The surface energy and mean nearest-neighbour distance of films with (010) faces

None of the numbers in this table were measured. They are the surface energy and mean nearest-neighbour distance of 13 films with (010) faces, computed with PET-OMat-S in UPET.

| crystal | crystal structure | film | surface energy (J/m²) | mean nearest-neighbour distance (Å) |
|---|---|---|---|---|
| Ta2W3(010) | Fmmm | 6.8 Å | 2.882 | 2.74 |
| NaAlO2(010) | Pna2_1 | 7.1 Å | 1.380 | 1.86 |
| LuZr(010) | Cm | 6.6 Å | 1.224 | 3.10 |
| TiNbSi2(010) | Immm | 6.7 Å | 1.103 | 2.60 |
| TaNbVC3(010) | Imm2 | 8.7 Å | 1.063 | 2.11 |
| CaC2(010) | C2/c | 6.1 Å | 0.885 | 1.67 |
| Ca2GeSn(010) | Amm2 | 4.7 Å | 0.703 | 2.83 |
| TiRuO4(010) | Cmmm | 9.9 Å | 0.573 | 1.93 |
| AlGaIn3P5(010) | Cm | 4.0 Å | 0.525 | 2.38 |
| Pb5TeS4(010) | C2/m | 6.5 Å | 0.466 | 2.77 |
| SnS(010) | Pnma | 8.1 Å | 0.292 | 2.57 |
| Pb5SeS4(010) | C2/m | 4.3 Å | 0.178 | 2.74 |
| Zn2CdHg2Te5(010) | Imm2 | 8.9 Å | 0.152 | 2.73 |

There is no evident pattern connecting the surface energy with the mean nearest-neighbour distance among these crystals.